I used the unnamed code with r2SCAN to calculate the lattice parameter a, minimum optical phonon frequency and maximum zone-centre phonon frequency without LO shift of 6 crystals of space group P-42m that contain oxygen, and the table lists the results.

| crystal | a (Å) | min. optical phonon at Γ (cm⁻¹) | max. phonon at Γ, no LO shift (cm⁻¹) |
|---|---|---|---|
| HfGe3O8 | 4.679 | -201.49 | 854 |
| HfTi3O8 | 4.845 | -169.37 | 795 |
| InAuO | 5.020 | -63.64 | 559 |
| HfSn3O8 | 5.036 | -166.47 | 736 |
| ZrHf3O8 | 5.067 | 65.34 | 729 |
| Zr3HfO8 | 5.084 | 84.49 | 720 |

At 5.084 Å, the lattice parameter a of Zr3HfO8 is the largest in the set. The smallest lattice parameter a belongs to HfGe3O8, with 4.679 Å. The table shows a general trend of larger lattice parameters a in crystals with higher minimum optical phonon frequencies. InAuO does not fit this tendency: its minimum optical phonon frequency is higher than that of HfSn3O8 (-63.64 cm⁻¹ against -166.47 cm⁻¹), yet its lattice parameter a is smaller (5.020 Å against 5.036 Å). In the table below, a negative phonon frequency stands for an imaginary frequency. I take any such value to mean that the structure is not stable in this form.